For 10 films that contain nickel we calculated the density of states near the Fermi level and work function with WC, using Quantum ESPRESSO 7.5, and the results are collected in the following table. We took the crystal structures as relaxed beforehand with PBEsol.

```
crystal	crystal structure	film	DOS within 0.2 eV of the Fermi level (states/eV per atom)	work function (eV)
NiPtSiGe(110)	Pmm2	9.5 Å	0.234	4.873
NiSi2(111)	fluorite	18.7 Å	0.311	4.564
In3Ni2(0001)	P-3m1	21.1 Å	0.331	4.239
NiGe(100)	Pnma	10.6 Å	0.448	4.686
MnNi2Sb(110)	Heusler	8.4 Å	0.653	4.466
TaAlNiRu(110)	P4mm	8.4 Å	0.735	4.502
HfNi2Si2(100)	I4/mmm	7.4 Å	0.819	4.742
BaNi2As2(100)	I4/mmm	8.2 Å	0.851	3.686
Y2AlNi2(100)	Immm	8.3 Å	0.878	3.603
NiPt(110)	P4/mmm	9.5 Å	1.537	5.433
```

The density of states near the Fermi level spans from 0.234 states/eV per atom for NiPtSiGe(110) to 1.537 states/eV per atom for NiPt(110). Sorting by density of states near the Fermi level leaves the work function without a clear pattern.